### Calculated density of states near the Fermi level and maximum zone-centre phonon frequency without LO shift of crystals that contain molybdenum

Calculations with PBEsol in the unnamed code were carried out for 13 crystals that contain molybdenum. The table gives the resulting density of states near the Fermi level and maximum zone-centre phonon frequency without LO shift. The mean atomic mass is derived from the formula alone and does not come from the calculations.

```
crystal	structure	DOS within 0.2 eV of the Fermi level (states/eV per atom)	mean atomic mass (u)	max. phonon at Γ, no LO shift (cm⁻¹)
ZrMo3CN3	Amm2	0.519	54	695.51
AlCuMo	Imma	0.462	62	546.78
WMoSi4	Cmmm	0.084	65	443.35
CoMoSi4	Cmmm	0.607	45	422.62
Mo2SiGe	Cmmm	0.812	73	402.40
VMo	CsCl type	0.655	73	299.45
TiMoGe	I4/mmm	0.662	72	287.54
TiNbMo2	P2/m	1.142	83	275.93
TaNbMo2	Cmm2	0.655	116	244.65
Ru6WMo	P-6m2	0.984	111	243.67
TiTaMo2	Cmm2	1.091	105	233.99
Ta3WMo2	P4/mmm	0.679	153	231.89
RhMo	R-3m	0.892	99	184.51
```

There is a general tendency for the maximum zone-centre phonon frequency without LO shift to be lower in crystals whose density of states near the Fermi level is higher. TiNbMo2 and Ta3WMo2 run against this tendency. TiNbMo2 has the higher density of states near the Fermi level of the two (1.142 states/eV per atom against 0.679 states/eV per atom), yet its maximum zone-centre phonon frequency without LO shift is higher (275.93 cm⁻¹ against 231.89 cm⁻¹).